Let us work through a set of 6 crystals that contain oxygen. Their band gap and effective electron mass were calculated with SIESTA 5.4.2 at the PBEsol+D3 level and are listed below. Keep in mind that the geometries come from an earlier relaxation with HSE06. The mean atomic mass listed here follows from the formula and does not depend on the calculations.

| crystal | band gap (eV) | electron mass (mₑ) | mean atomic mass (u) |
|---|---|---|---|
| SiO2 (P4_12_12) | 5.79 | 0.6 | 20.0 |
| Ca2GeO4 (I4/mmm) | 3.12 | 0.4 | 31.0 |
| BaSr3O8 (Immm) | 2.49 | 0.6 | 44.0 |
| InGaZnO4 (R3m) | 1.31 | 0.2 | 44.8 |
| Ba3SrO8 (Immm) | 2.16 | 0.6 | 52.3 |
| CdSnO3 (R3c) | 0.72 | 0.1 | 55.8 |

As a rule, band gap and effective electron mass move together in this table. A larger band gap tends to come with a larger effective electron mass, though not in every case. Compare Ca2GeO4 and Ba3SrO8. Ca2GeO4 has the larger band gap, 3.12 eV against 2.16 eV. But its effective electron mass, 0.4 mₑ, is smaller than the 0.6 mₑ of Ba3SrO8.